For 10 crystals that contain oxygen, the volume per atom and shear modulus were calculated with SevenNet-0, using SevenNet, and the results are collected in the following table.

\begin{tabular}{lrrr}
\hline
crystal & structure & volume per atom (Å³) & shear modulus (GPa) \\
\hline
NbAlO4 & P2\_1/c & 9.6 & 98.8 \\
MgAl2O4 & spinel & 9.7 & 87.7 \\
TaPO4 & Cmmm & 9.8 & 79.7 \\
TiAlO3 & R3c & 9.8 & 75.8 \\
Ta3NbO8 & P2/m & 12.1 & 69.3 \\
Na2MgGeO4 & C2/m & 10.7 & 67.9 \\
Y2TaNbO8 & P1 & 12.4 & 67.4 \\
YScP2O8 & I-4m2 & 11.6 & 60.5 \\
Nb3VO8 & Immm & 12.2 & 53.4 \\
V3AlO6 & R3 & 10.3 & 41.3 \\
\hline
\end{tabular}

Of the crystals listed, NbAlO4 has the highest shear modulus, at 98.8 GPa, and V3AlO6 the lowest shear modulus, at 41.3 GPa. A larger volume per atom is, for the most part, accompanied by a lower shear modulus. Ta3NbO8 departs from this trend. Its volume per atom is larger than that of V3AlO6 (12.1 Å³ against 10.3 Å³), yet its shear modulus is higher (69.3 GPa against 41.3 GPa).